# The effective electron mass, ionisation energy, energy above the bulk and band gap of single layers that contain iodine

We calculated the effective electron mass, ionisation energy, energy above the bulk and band gap of 6 single layers that contain iodine. The method was PBE+D3(BJ), and the program was Quantum ESPRESSO. The results fill the table below.

| crystal | electron mass (mₑ) | ionisation energy (eV) | energy above the bulk (J/m²) | band gap (eV) |
|---|---|---|---|---|
| PbI2 | 0.27 | 6.3 | 0.20 | 2.6 |
| MgI2 | 0.40 | 6.3 | 0.22 | 3.6 |
| CdI2 | 0.48 | 6.3 | 0.22 | 2.4 |
| LaIO | 0.61 | 6.5 | 0.32 | 3.5 |
| AuI | 1.29 | 4.9 | 0.33 | 1.7 |
| LiIO4 | 1.06 | 8.5 | 0.37 | 2.5 |

Crystals with a larger effective electron mass mostly have a higher energy above the bulk as well. The rule is not strict, though. The tendency does not hold for AuI and LiIO4. With 1.29 mₑ against 1.06 mₑ, AuI has the larger effective electron mass, but with 0.33 J/m² against 0.37 J/m², its energy above the bulk is lower. AuI has the largest effective electron mass in the table, at 1.29 mₑ. PbI2 has the smallest, at 0.27 mₑ.